How crystals of 5 elements compare: formation energy, volume per atom and Young's modulus

GPAW was used to compute the formation energy, volume per atom and Young's modulus of 13 crystals of 5 elements with r2SCAN. The table collects the results.

\begin{tabular}{lrrr}
\hline
crystal & formation energy (eV/atom) & volume per atom (Å³) & Young's modulus (GPa) \\
\hline
ZnAlCdAgS4 (I-4) & -0.92 & 21.72 & 62.6 \\
AlCdCuHgSe4 (I-4) & -0.64 & 25.17 & 56.5 \\
Ga2AgAsSeS (C222\_1) & -0.52 & 23.18 & 69.2 \\
ZnBeGeSnP4 (I-4) & -0.28 & 19.96 & 133.6 \\
Al2GaCd3As3Se3 (Cm) & -0.64 & 25.42 & 74.1 \\
ZnCd3Te2SeS (Pm) & -0.61 & 29.20 & 45.0 \\
ZnBeGaCuS4 (I-4) & -0.91 & 17.77 & 112.7 \\
Al4Cu2AsPSe4 (C222) & -0.72 & 21.71 & 90.8 \\
Cd2GeSnAsP3 (P1) & -0.17 & 24.58 & 85.8 \\
Be2SiGeAs2P2 (P1) & -0.33 & 18.25 & 159.6 \\
GaAgHg2Se2S2 (Fmm2) & -0.42 & 25.55 & 42.3 \\
In2CdSnAs2P2 (Fmm2) & -0.29 & 26.88 & 78.3 \\
Mg3ZnTeSe2S (Amm2) & -1.17 & 26.11 & 50.8 \\
\hline
\end{tabular}

Sort the crystals by volume per atom, and the Young's modulus mostly falls as you go. The tendency does not hold for In2CdSnAs2P2 and AlCdCuHgSe4. With 26.88 Å³ against 25.17 Å³, In2CdSnAs2P2 has the larger volume per atom, but with 78.3 GPa against 56.5 GPa, its Young's modulus is higher. At the top for Young's modulus stands Be2SiGeAs2P2, with 159.6 GPa. At the bottom stands GaAgHg2Se2S2, with 42.3 GPa.